**Calculated mean nearest-neighbour distance and density of crystals of space group Cmmm that contain tungsten**

Using the chgnet package at the CHGNet 0.3.0 level, we obtain the mean nearest-neighbour distance and density for 8 crystals of space group Cmmm that contain tungsten. The table below summarizes them. We derive the mean atomic mass from the formula alone, not from the calculations.

| crystal | mean nearest-neighbour distance (Å) | mean atomic mass (u) | density (g/cm³) |
|---|---|---|---|
| TaW2O8 | 1.965 | 61.5 | 8.389 |
| HfTi2WO8 | 1.998 | 48.8 | 6.969 |
| VW | 2.638 | 117.4 | 13.069 |
| AlW | 2.724 | 105.4 | 11.142 |
| TiW | 2.731 | 115.9 | 11.888 |
| AgW3 | 2.733 | 164.8 | 16.573 |
| TaW | 2.798 | 182.4 | 17.752 |
| NbW | 2.805 | 138.4 | 13.437 |

The mean nearest-neighbour distance spans a range from 1.965 Å for TaW2O8 to 2.805 Å for NbW. Crystals with a larger mean nearest-neighbour distance mostly have a higher mean atomic mass as well.

One exception concerns HfTi2WO8 and TaW2O8: HfTi2WO8 has the larger mean nearest-neighbour distance, 1.998 Å compared with 1.965 Å, but its mean atomic mass, 48.8 u, is lower than the 61.5 u of TaW2O8. The series VW 2.638 Å, NbW 2.805 Å, TaW 2.798 Å changes only one element, moving down its group, but the mean nearest-neighbour distance follows no single direction. A near match in mean nearest-neighbour distance between AlW (2.724 Å) and AgW3 (2.733 Å) does not carry over to the mean atomic mass, which is 105.4 u for the one and 164.8 u for the other.